The substitution energy and density of states near the Fermi level of point defects in crystals that contain tin

The following table holds results for 11 point defects in crystals that contain tin, namely their substitution energy and density of states near the Fermi level. These were computed with r2SCAN in the unnamed plane-wave code.

```
crystal      crystal structure                            defect  substitution energy (eV)  DOS within 0.4 eV of the Fermi level (states/eV per atom)
Mo3Sn                    Pm-3n        Bi-doped, cell of 32 atoms                     1.789                                                        0.6
Ti5Sn3                P6_3/mcm        Bi-doped, cell of 32 atoms                     0.607                                                        0.9
Ni4CuAuSn2                R-3m        Cd-doped, cell of 32 atoms                     0.543                                                        0.5
In3Au2Sn                   R3m        Bi-doped, cell of 24 atoms                     0.364                                                        0.3
Ba5Ga5Sn                 P-6m2         Y-doped, cell of 33 atoms                     0.315                                                        0.4
GeSn2C                      Cm         B-doped, cell of 36 atoms                     0.291                                                        0.1
ThCoSn                   P-62m        In-doped, cell of 27 atoms                     0.281                                                        0.5
TaSn2Se3S3                   –  I-doped, sheet, cell of 27 atoms                     0.098                                                        0.3
Ge2Sn                     P3m1        In-doped, cell of 24 atoms                     0.061                                                        0.1
Si3Ge3Sn2C2                R3m        In-doped, cell of 30 atoms                    -0.475                                                        0.1
Au5Sn                      R32        Na-doped, cell of 24 atoms                    -0.836                                                        0.3
```

In this table, a higher density of states near the Fermi level mostly goes along with a higher substitution energy. This does not hold for In-doped ThCoSn and Bi-doped In3Au2Sn. Although In-doped ThCoSn has the higher density of states near the Fermi level of the two (0.5 states/eV per atom against 0.3 states/eV per atom), its substitution energy is lower, at 0.281 eV against 0.364 eV. Defect energies in this workflow are for neutral defects, where atoms are exchanged with the pure elements.